Quantum ESPRESSO was used with PBE+D2 to calculate effective electron mass and effective hole mass. The calculations cover 8 crystals that contain silicon. The table below gives the results. Structure relaxation was done in a separate step with PBE. Mean atomic masses are taken from the chemical formulas. They are not outputs of the calculations.

<table>
<tr><th>crystal</th><th>electron mass (mₑ)</th><th>hole mass (mₑ)</th><th>mean atomic mass (u)</th></tr>
<tr><td>SiC (P6_3mc)</td><td>0.35</td><td>0.6</td><td>20.0</td></tr>
<tr><td>Si4GeC5 (P3m1)</td><td>0.37</td><td>0.6</td><td>24.5</td></tr>
<tr><td>Si4SnC5 (P3m1)</td><td>0.36</td><td>0.6</td><td>29.1</td></tr>
<tr><td>Si13Ge (R3m)</td><td>0.27</td><td>0.2</td><td>31.3</td></tr>
<tr><td>SiGe5N8 (F-43m)</td><td>0.39</td><td>0.7</td><td>35.9</td></tr>
<tr><td>MgSiAs2 (I-42d)</td><td>0.36</td><td>0.2</td><td>50.6</td></tr>
<tr><td>ZnSiAs2 (I-42d)</td><td>0.06</td><td>0.1</td><td>60.8</td></tr>
<tr><td>CdSiAs2 (I-42d)</td><td>0.04</td><td>0.1</td><td>72.6</td></tr>
</table>

Crystals with a larger effective hole mass mostly have a larger effective electron mass as well. SiC and MgSiAs2 are an example of an exception. Although the effective hole mass of SiC is larger, at 0.6 mₑ against 0.2 mₑ, its effective electron mass is smaller, at 0.35 mₑ against 0.36 mₑ. For SiGe5N8, the effective electron mass is 0.39 mₑ. No other crystal in the table reaches this value. At the other end, CdSiAs2 has the smallest effective electron mass, 0.04 mₑ.